We calculated the ionisation energy, minimum direct gap and electron affinity of 10 films with (001) faces that contain oxygen with r2SCAN. The runs were done in GPAW 26.7.0. The table below collects the results.

| crystal | crystal structure | film | ionisation energy (eV) | minimum direct gap (eV) | electron affinity (eV) |
|---|---|---|---|---|---|
| Ta2O5(001) | C2/c | 8.1 Å | 8.67 | 3.47 | 5.25 |
| SnO2(001) | Fd-3m | 8.9 Å | 6.54 | 1.65 | 4.89 |
| YVO4(001) | I4_1/a | 5.6 Å | 7.63 | 3.52 | 4.11 |
| SiGeO4(001) | P2_1/c | 9.4 Å | 7.46 | 3.36 | 4.10 |
| Al4GeO8(001) | C2/m | 22.8 Å | 6.87 | 2.83 | 4.05 |
| HfSnO4(001) | P2_1/c | 5.3 Å | 7.14 | 3.14 | 4.00 |
| BiPO4(001) | Cmcm | 3.6 Å | 7.38 | 3.56 | 3.82 |
| ScNbO4(001) | P2/c | 7.6 Å | 6.77 | 3.19 | 3.58 |
| Hf2N2O(001) | C2/c | 9.6 Å | 2.66 | 1.21 | 1.70 |
| CaSO4(001) | Cmcm | 10.5 Å | 7.44 | 6.93 | 1.11 |

At 8.67 eV, Ta2O5(001) shows the highest ionisation energy of the set. Hf2N2O(001) shows the lowest, with 2.66 eV. We observe a positive trend between the minimum direct gap and the ionisation energy. Exceptions may occur. The trend does not hold for CaSO4(001) and Ta2O5(001). CaSO4(001) has a minimum direct gap of 6.93 eV, which is larger than the 3.47 eV of Ta2O5(001). Its ionisation energy of 7.44 eV is still lower than the 8.67 eV of Ta2O5(001).